**Defect formation energy and gap between filled and empty levels of point defects in crystals that contain silicon**

This table holds calculated values of the defect formation energy and gap between filled and empty levels for 7 point defects in crystals that contain silicon. All calculations used PBE and were run in Quantum ESPRESSO 7.5.

| crystal | crystal structure | defect | defect formation energy (eV) | gap between filled and empty levels (eV) |
|---|---|---|---|---|
| SiSn3O8 | C2/m | Sn vacancy (site 1 of 2), cell of 35 atoms | 9.914 | 0.1 |
| TiSiN2O | Cc | O vacancy, cell of 29 atoms | 5.474 | 1.7 |
| Si5Ge3 | C2/c | Si vacancy (site 2 of 3), cell of 31 atoms | 3.046 | 0.0 |
| SiGe | Pm | Si vacancy (site 4 of 4), cell of 31 atoms | 2.833 | 0.0 |
| NiRuSi2 | Pmn2_1 | Ru vacancy, cell of 31 atoms | 2.729 | 0.0 |
| Si | I4_1/amd | H interstitial, +1% biaxial strain in the (001) plane, cell of 33 atoms | 1.443 | 0.0 |
| SiGe5 | P6_3mc | Li interstitial, cell of 49 atoms | -0.049 | 0.0 |

The defect formation energy ranges from -0.049 eV for the Li interstitial in SiGe5 to 9.914 eV for the Sn vacancy in SiSn3O8. In most cases, the crystal with the higher defect formation energy also has the larger gap between filled and empty levels. Compare the Sn vacancy in SiSn3O8 and the O vacancy in TiSiN2O: the Sn vacancy in SiSn3O8 has a higher defect formation energy, 9.914 eV against 5.474 eV, and still its gap between filled and empty levels of 0.1 eV is smaller than the 1.7 eV of the O vacancy in TiSiN2O. The defects are neutral, and their energies are for atoms exchanged with the pure elements.